The mean nearest-neighbour distance and band gap of sheets that contain indium

The following table gives the calculated mean nearest-neighbour distance and band gap of 13 sheets that contain indium. The calculations were carried out with PBEsol in GPAW 26.7.0.

```
crystal         mean nearest-neighbour distance (Å)  band gap (eV)
ZnIn2Te4                                       2.74          0.000
GaInTe2S                                       2.72          0.000
In6Te2Se3S                                     2.63          1.650
GaIn5Te2Se3S                                   2.57          1.724
AlGa2In3Te2Se4                                 2.54          1.426
Ga5In3Se8                                      2.49          1.802
Ga4In2Te2Se3S                                  2.48          1.811
Ga2In4Se3S3                                    2.48          1.792
In2SbF                                         2.46          0.680
Ga2In2SeS3                                     2.45          1.725
Al4In2TeSe3S2                                  2.43          2.022
AlGa3In2Se4S2                                  2.43          1.939
AlGaInSe2S                                     2.43          2.081
```

A mean band gap of 1.797 eV is obtained for the 10 crystals that contain selenium, as compared with 0.227 eV for the others. The band gap and the mean nearest-neighbour distance are broadly related in the opposite sense, a larger band gap usually going with a smaller mean nearest-neighbour distance. The tendency does not hold for GaIn5Te2Se3S and In2SbF. Here GaIn5Te2Se3S has the larger band gap (1.724 eV, against 0.680 eV for In2SbF), but its mean nearest-neighbour distance, 2.57 Å, is larger than the 2.46 Å found for In2SbF. Ga4In2Te2Se3S and Ga2In2SeS3 constitute a further case in which the tendency is not obeyed. Despite the larger band gap of Ga4In2Te2Se3S (1.811 eV, as against 1.725 eV), the mean nearest-neighbour distance calculated for Ga4In2Te2Se3S, 2.48 Å, is larger than the 2.45 Å of Ga2In2SeS3.